The following table gives calculated effective electron mass, volume per atom and effective hole mass for 11 crystals of space group Pm. The calculations used PBE as implemented in VASP 6.6.1.

| crystal | electron mass (mₑ) | volume per atom (Å³) | hole mass (mₑ) |
|---|---|---|---|
| Y3Al3In2N8 | 0.21 | 14.37 | 1.36 |
| Mg3Cd5Te8 | 0.10 | 35.56 | 0.25 |
| Sc4Ga3BN8 | 0.33 | 12.37 | 1.27 |
| MgCdSn2O4 | 0.49 | 17.44 | 1.14 |
| Al3InN4 | 0.24 | 11.86 | 0.69 |
| AlIn5P6 | 0.07 | 25.40 | 0.16 |
| MgZn7O8 | 0.17 | 12.38 | 0.55 |
| GaIn3P4 | 0.06 | 24.97 | 0.14 |
| Ga5InN6 | 0.11 | 12.44 | 0.29 |
| Mg3Zn4CdTe8 | 0.11 | 32.22 | 0.29 |
| AlGa2BN4 | 0.29 | 9.93 | 0.59 |

- As the effective electron mass increases, the volume per atom tends to decrease.
- One departure from the trend concerns MgCdSn2O4 and Al3InN4. The effective electron mass is 0.49 mₑ for MgCdSn2O4 and 0.24 mₑ for Al3InN4, while the volume per atom is 17.44 Å³ and 11.86 Å³ respectively, so the volume per atom of MgCdSn2O4 is larger.
- Likewise, Mg3Cd5Te8 and GaIn3P4 do not follow the pattern. With 0.10 mₑ, Mg3Cd5Te8 has the larger effective electron mass of the two, compared with 0.06 mₑ for GaIn3P4, yet the volume per atom of Mg3Cd5Te8 (35.56 Å³) is larger than that of GaIn3P4 (24.97 Å³).
- A mean volume per atom of 28.41 Å³ applies to the 3 crystals that contain cadmium, while the rest average 15.46 Å³.
- Among the crystals listed, Mg3Cd5Te8 has the largest volume per atom, at 35.56 Å³, and AlGa2BN4 the smallest volume per atom, at 9.93 Å³.

Whether all of these crystals can be prepared is not shown by such calculations, and several exist only in theory.